## Results for crystals of space group P4_2/mnm: minimum direct gaps

The table below gives the minimum direct gaps of 9 crystals of space group P4_2/mnm, as calculated with LDA in GPAW. Unlike the other columns, the mean atomic mass follows from the formula and not from the calculations.

| crystal | minimum direct gap (eV) | mean atomic mass (u) |
|---|---|---|
| SiO2 | 5.6 | 20.03 |
| MgO | 3.6 | 20.15 |
| AlN | 4.0 | 20.49 |
| AlP | 1.7 | 28.98 |
| ZnO | 0.8 | 40.69 |
| GaN | 2.0 | 41.87 |
| AlAs | 1.5 | 50.95 |
| AlSb | 1.0 | 74.37 |
| BaO | 1.7 | 76.66 |

- A tendency can be seen for the mean atomic mass to be lower where the minimum direct gap is larger.
- This does not hold for BaO and ZnO. The minimum direct gap of BaO is larger (1.7 eV against 0.8 eV), but its mean atomic mass is higher, at 76.66 u against 40.69 u.
- Of all crystals listed, SiO2 has the largest minimum direct gap, at 5.6 eV, and ZnO the smallest, at 0.8 eV.